**Films with (001) faces: electron affinity and band gap**

Listed below are 8 films with (001) faces, each with its electron affinity and band gap, all calculated with PBEsol as implemented in GPAW 26.7.0. The crystal structures had been relaxed beforehand with PBE.

| crystal | crystal structure | film | electron affinity (eV) | band gap (eV) |
|---|---|---|---|---|
| Cs2KI3(001) | – | 11 Å, Cs at the surface | 1.2 | 3.8 |
| SnF2(001) | P4_12_12 | 8.5 Å | 2.1 | 3.9 |
| SiO2(001) | rutile | 5.4 Å | 3.3 | 4.2 |
| HfTiO4(001) | P2/c | 5.1 Å | 3.4 | 2.7 |
| ZrGeSeO3(001) | – | 11 Å, Se at the surface | 4.6 | 0.2 |
| RuP4(001) | P-1 | 11.7 Å | 4.8 | 0.2 |
| Zr3Ti3Se4O8(001) | – | 8 Å, Se at the surface | 5.2 | 1.0 |
| GeO2(001) | P4_12_12 | 9.1 Å | 6.1 | 2.1 |

A larger band gap is, for the most part, accompanied by a smaller electron affinity. GeO2(001) departs from this trend. Its band gap is larger than that of ZrGeSeO3(001) (2.1 eV against 0.2 eV), yet its electron affinity is larger (6.1 eV against 4.6 eV).